# Results: elastic constant C13, effective hole mass and elastic constant C11 of crystals that contain iodine

For 7 crystals that contain iodine, the elastic constant C13, effective hole mass and elastic constant C11 were computed with LDA using CP2K, and the results are collected in the following table.

```
crystal,structure,C13 (GPa),hole mass (mₑ),C11 (GPa)
PTeI,P3m1,15.52,0.343,87.61
CdHgI4,P-4m2,13.36,0.474,35.37
VI2,CdI2 type,11.33,1.331,70.30
AsTeI,P3m1,14.97,0.389,75.44
LaSc2S4I,P4/mmm,37.83,0.527,94.87
YBiI6,R3,6.50,1.198,25.71
RbKIBr,R3m,14.14,1.109,27.26
```

An inverse relation between elastic constant C13 and effective hole mass is observed: a higher elastic constant C13 mostly goes with a smaller effective hole mass. Compare LaSc2S4I and AsTeI: the elastic constant C13 is higher for LaSc2S4I (37.83 GPa against 14.97 GPa), whereas the effective hole mass of LaSc2S4I is larger (0.527 mₑ against 0.389 mₑ). This does not follow the tendency. The effective hole masses range from 0.343 mₑ for PTeI to 1.331 mₑ for VI2.